### Mean nearest-neighbour distance, density and formation energy across crystals of space group P3m1

We calculated the mean nearest-neighbour distance, density and formation energy of 10 crystals of space group P3m1 with r2SCAN-L, using VASP 6.6.1, and collected the results in the table below. The mean atomic mass is set by the formula alone, not by the calculations.

| crystal | mean nearest-neighbour distance (Å) | mean atomic mass (u) | density (g/cm³) | formation energy (eV/atom) |
|---|---|---|---|---|
| AuPd2SnSb | 2.743 | 130 | 10.64 | -0.252 |
| GaIn4B3Sb8 | 2.491 | 96 | 5.75 | 0.231 |
| VWSi2C4 | 1.907 | 42 | 6.29 | 0.016 |
| Al2BAs3 | 2.270 | 48 | 4.03 | -0.234 |
| TaWSi2C4 | 1.945 | 59 | 8.17 | 0.053 |
| WMoSi2C4 | 1.924 | 48 | 6.90 | 0.137 |
| ZrTa2SiC4 | 2.014 | 66 | 8.00 | -0.110 |
| Al2Cu3Ag | 2.601 | 59 | 6.99 | -0.022 |
| NbWSi2C4 | 1.940 | 48 | 6.65 | 0.065 |
| Zn3TeS2 | 2.379 | 65 | 4.78 | -0.743 |

On the whole, the mean nearest-neighbour distance and the mean atomic mass rise together, though not in every case. Al2Cu3Ag and ZrTa2SiC4 run the other way. The mean nearest-neighbour distance of Al2Cu3Ag, at 2.601 Å, is larger than the 2.014 Å of ZrTa2SiC4, yet the mean atomic mass of Al2Cu3Ag is lower, at 59 u against 66 u.

Al2BAs3 and TaWSi2C4 are another exception. Al2BAs3 has the larger mean nearest-neighbour distance (2.270 Å against 1.945 Å), yet its mean atomic mass is lower than that of TaWSi2C4: 48 u against 59 u. By mean nearest-neighbour distance, AuPd2SnSb comes out on top with 2.743 Å and VWSi2C4 at the bottom with 1.907 Å. Swapping one element for the next one down its group raises the mean nearest-neighbour distance each time: VWSi2C4 1.907 Å, NbWSi2C4 1.940 Å, TaWSi2C4 1.945 Å.